For 7 elemental crystals, the Fermi velocity and density of states near the Fermi level were calculated with AM05+SOC using VASP 6.6.1, and the values are given below. Relaxation of the crystal structures was carried out earlier with PBEsol.

```
crystal,structure,mean Fermi velocity (×10⁵ m/s),DOS within 0.2 eV of the Fermi level (states/eV per atom)
In,I4/mmm,14.63,0.458
Na,I4/mmm,10.61,0.459
In,bcc,15.04,0.463
Ta,bcc,5.93,1.355
La,I4/mmm,4.04,1.922
Ti,bcc,3.10,2.172
Pa,I4/mmm,4.49,2.405
```

For In (bcc) a Fermi velocity of 15.04 ×10⁵ m/s was obtained, the highest in the set, and for Ti one of 3.10 ×10⁵ m/s, the lowest. Where the Fermi velocity is higher, the density of states near the Fermi level is mostly lower. An exception is found in In (bcc) and In (I4/mmm): the Fermi velocity of In (bcc) is higher (15.04 ×10⁵ m/s against 14.63 ×10⁵ m/s), yet its density of states near the Fermi level is higher (0.463 states/eV per atom against 0.458 states/eV per atom).